Calculated defect formation energy and gap between filled and empty levels of point defects in crystals that contain silicon

The table below lists the defect formation energy and gap between filled and empty levels of 8 point defects in crystals that contain silicon, all calculated with PBEsol in VASP.

```
crystal     crystal structure                                                defect  defect formation energy (eV)  gap between filled and empty levels (eV)
Si11Sn                  P-4m2     Sn-on-Si antisite (site 1 of 6), cell of 24 atoms                         0.552                                      0.00
SiGe5                    Imm2  Ge vacancy (next to 2 Ge and 2 Si), cell of 29 atoms                         3.052                                      0.00
Si2GeN4                    Cc                          Ge vacancy, cell of 27 atoms                         8.616                                      0.00
Si3Ge5                   P3m1            Si vacancy (site 3 of 3), cell of 31 atoms                         2.387                                      0.00
Si4Ge3Sn                 P3m1                   Si-on-Sn antisite, cell of 32 atoms                        −0.389                                      0.04
SiC                    P6_3mc      C-on-Si antisite (site 1 of 3), cell of 48 atoms                         3.252                                      1.38
Si2Ge3SnN8                 Pm     Sn-on-Si antisite (site 1 of 2), cell of 28 atoms                         4.189                                      2.03
SiO2                       P1                      H interstitial, cell of 25 atoms                         2.300                                      4.47
```

A mean gap between filled and empty levels of 0.41 eV is found for the 5 crystals that contain germanium, against 1.95 eV for all other entries. The defect formation energy and the gap between filled and empty levels show no clear relation to each other in this table.

The energies listed are for neutral defects, where atoms are exchanged with the pure elements.